## Calculated formation energy, lattice parameter c and density for crystals of space group P-31m that contain tin

Here are calculated values for 7 crystals of space group P-31m that contain tin, covering formation energy, lattice parameter c and density, obtained with r2SCAN using VASP. The mean atomic mass column comes straight from the chemical formula rather than from the calculations.

```
crystal	formation energy (eV/atom)	c (Å)	mean atomic mass (u)	density (g/cm³)
Li2SnF6	-3.0124	4.55	27.40	4.314
Zr10AlSi6Sn	-0.7100	5.70	68.14	5.963
Zr10AlGaSn6	-0.6982	5.90	95.62	7.390
Zr10AlCd6Sn	-0.1414	5.86	96.24	7.320
Zr10AlIn6Sn	-0.4223	5.95	97.05	7.259
La10Sn6ICl	-1.1322	7.07	125.76	6.497
Zr10AlSnPb6	-0.4680	5.98	127.84	9.363
```

Crystals with a higher mean atomic mass tend to have a larger lattice parameter c as well, though the trend is not strict. This does not hold for Zr10AlCd6Sn and Zr10AlGaSn6: the mean atomic mass of Zr10AlCd6Sn is higher (96.24 u compared with 95.62 u), but its lattice parameter c is smaller, 5.86 Å against 5.90 Å. Looking at the lattice parameter c, the extremes are La10Sn6ICl at 7.07 Å and Li2SnF6 at 4.55 Å.